### Minimum direct gaps for crystals of space group P31m

Calculated values of minimum direct gaps follow for 10 crystals of space group P31m. Method: HSE06@PBE. Program: GPAW 26.7.0. Before these calculations, each structure was relaxed using PBEsol. Mean atomic mass is taken from the formula rather than calculated.

| crystal | minimum direct gap (eV) | mean atomic mass (u) |
|---|---|---|
| Al5GaN6 | 5.13 | 24.1 |
| Al5GaP6 | 2.92 | 32.5 |
| Mg2Zn3CdO6 | 2.98 | 37.8 |
| Rb3As5O9 | 4.19 | 45.6 |
| AlGa5P6 | 2.29 | 46.8 |
| SiGe5Sn3C9 | 2.70 | 47.5 |
| Al5GaAs6 | 2.20 | 54.5 |
| MgCd5O6 | 1.50 | 56.9 |
| Zn6Te3SeS2 | 1.19 | 76.5 |
| Al5GaSb6 | 1.39 | 77.9 |

At the top of the range in minimum direct gap stands Al5GaN6, with 5.13 eV. At the bottom stands Zn6Te3SeS2, with 1.19 eV. As a rule, though with exceptions, a crystal with a higher mean atomic mass here has a smaller minimum direct gap. Rb3As5O9 goes against this. Its mean atomic mass is higher than that of Al5GaP6 (45.6 u against 32.5 u), yet its minimum direct gap is larger (4.19 eV against 2.92 eV). In the series Al5GaN6 5.13 eV, Al5GaP6 2.92 eV, Al5GaAs6 2.20 eV, Al5GaSb6 1.39 eV, one element moves down a group and the minimum direct gap falls at each step.